This table covers 12 point defects in crystals that contain silicon. For each one it gives the change in volume per atom and distance to the site's neighbours. We calculated these with GFN1-xTB, using tblite.

```json
[
  {"crystal": "SiGe5", "crystal structure": "P3m1", "defect": "Ga-doped, cell of 24 atoms", "change in volume (%)": 0.990, "mean distance to neighbours (Å)": 2.540},
  {"crystal": "Si3Ge2SnC2", "crystal structure": "P3m1", "defect": "In-doped, cell of 32 atoms", "change in volume (%)": -1.123, "mean distance to neighbours (Å)": 2.240},
  {"crystal": "Si7Ge", "crystal structure": "P-4m2", "defect": "B-doped, −3% biaxial strain in the (001) plane, cell of 32 atoms", "change in volume (%)": -1.634, "mean distance to neighbours (Å)": 2.110},
  {"crystal": "Si3Ge3SnC", "crystal structure": "Pmm2", "defect": "P-doped, cell of 32 atoms", "change in volume (%)": 2.070, "mean distance to neighbours (Å)": 2.406},
  {"crystal": "Si2Sn", "crystal structure": "P3m1", "defect": "25% Sb", "change in volume (%)": -1.040, "mean distance to neighbours (Å)": 2.615},
  {"crystal": "Si3GeSn4", "crystal structure": "Pmm2", "defect": "8.33% As", "change in volume (%)": 0.212, "mean distance to neighbours (Å)": 2.570},
  {"crystal": "Si5Ge3Sn2", "crystal structure": "R3m", "defect": "20% Mn", "change in volume (%)": -14.687, "mean distance to neighbours (Å)": 2.426},
  {"crystal": "Si5Sn", "crystal structure": "P-3m1", "defect": "10% P", "change in volume (%)": -1.860, "mean distance to neighbours (Å)": 2.375},
  {"crystal": "Si5SnC6", "crystal structure": "Pm", "defect": "Ga-doped, cell of 24 atoms", "change in volume (%)": 1.601, "mean distance to neighbours (Å)": 2.082},
  {"crystal": "Si7Sn3", "crystal structure": "R3m", "defect": "4.76% As", "change in volume (%)": -0.364, "mean distance to neighbours (Å)": 2.556},
  {"crystal": "SiGe7", "crystal structure": "P3m1", "defect": "Al-doped, cell of 32 atoms", "change in volume (%)": 0.305, "mean distance to neighbours (Å)": 2.498},
  {"crystal": "Si7Sn", "crystal structure": "P-43m", "defect": "Bi-doped, cell of 32 atoms", "change in volume (%)": 1.694, "mean distance to neighbours (Å)": 2.690}
]
```

Of all the crystals, P-doped Si3Ge3SnC has the largest change in volume per atom (2.070 %). Si5Ge3Sn2 with 20% Mn has the smallest change in volume per atom (−14.687 %). Looking at the distance to the site's neighbours and the change in volume per atom together, we find no clear relation between them.